For 10 point defects in crystals that contain silicon, the change in volume per atom, density of states near the Fermi level and distance to the site's neighbours were calculated with PBEsol, using the unnamed plane-wave code. The results are collected in the table that follows.

```
crystal      crystal structure                      defect  change in volume (%)  DOS within 0.4 eV of the Fermi level (states/eV per atom)  mean distance to neighbours (Å)
Si2Ge7Sn                   R3m  As-doped, cell of 30 atoms                  0.59                                                       0.16                            2.516
SiSn                       R3m  Sb-doped, cell of 32 atoms                  0.18                                                       0.17                            2.804
WSiGe                     I4mm  Sb-doped, cell of 27 atoms                  2.02                                                       0.21                            2.732
Ni3PtSi4                    Pm  Co-doped, cell of 32 atoms                 -0.27                                                       0.28                            2.459
AlCo2Si2                 P-3m1  Pt-doped, cell of 30 atoms                  2.27                                                       0.29                            2.561
Sc4Ir7Si6                Im-3m  Hf-doped, cell of 34 atoms                  0.08                                                       0.42                            2.851
Ti2SiGe                   C2/m                      25% In                  3.33                                                       0.66                            2.847
Mo5SiB2                 I4/mcm                      10% Cr                 -2.15                                                       0.66                            2.323
Zr6Co4Si5Ge                 Cm                     8.33% V                 -1.54                                                       0.74                            3.001
Co3Si                 P6_3/mmc  Al-doped, cell of 24 atoms                  2.77                                                       1.37                            2.472
```

Among these crystals, Al-doped Co3Si has the highest density of states near the Fermi level, at 1.37 states/eV per atom, and As-doped Si2Ge7Sn the lowest, at 0.16 states/eV per atom. In this table, the distance to the site's neighbours and the density of states near the Fermi level show no clear relation to each other. A close match in distance to the site's neighbours does not guarantee a close match in density of states near the Fermi level. Co-doped Ni3PtSi4 and Al-doped Co3Si lie at 2.459 Å and 2.472 Å in the one, yet at 0.28 states/eV per atom and 1.37 states/eV per atom in the other.